Listed here are 8 crystals of space group R3m that contain arsenic, each with its net spin moment per atom, formation energy and volume per atom as calculated in VASP at the PBE level.

<table>
<tr><th>crystal</th><th>net moment per atom (μB)</th><th>formation energy (eV/atom)</th><th>volume per atom (Å³)</th></tr>
<tr><td>MnFeAs2O6</td><td>0.1</td><td>−1.27</td><td>13.13</td></tr>
<tr><td>Mn2SbAsO6</td><td>0.8</td><td>−1.40</td><td>13.20</td></tr>
<tr><td>Fe2SbAsO6</td><td>1.0</td><td>−1.14</td><td>13.99</td></tr>
<tr><td>Zr5Fe4As4</td><td>0.0</td><td>−0.52</td><td>17.18</td></tr>
<tr><td>CrCuAsCl</td><td>0.8</td><td>−0.07</td><td>19.11</td></tr>
<tr><td>MgFe4As10</td><td>0.4</td><td>0.20</td><td>20.42</td></tr>
<tr><td>Ni4SnAs10</td><td>0.0</td><td>0.02</td><td>20.50</td></tr>
<tr><td>TlNiCu3As10</td><td>0.0</td><td>0.05</td><td>22.86</td></tr>
</table>

Looking at the formation energy, the values span from −1.40 eV/atom for Mn2SbAsO6 to 0.20 eV/atom for MgFe4As10. As a rule of thumb for this table, a larger volume per atom goes along with a higher formation energy, though not in every case. The tendency does not hold for Mn2SbAsO6 and MnFeAs2O6. Although the volume per atom of Mn2SbAsO6 is larger (13.20 Å³ against 13.13 Å³), its formation energy is lower than that of MnFeAs2O6 (−1.40 eV/atom against −1.27 eV/atom). If we separate out the 3 crystals that contain oxygen, their mean formation energy is −1.27 eV/atom, against −0.06 eV/atom for the remainder of the table.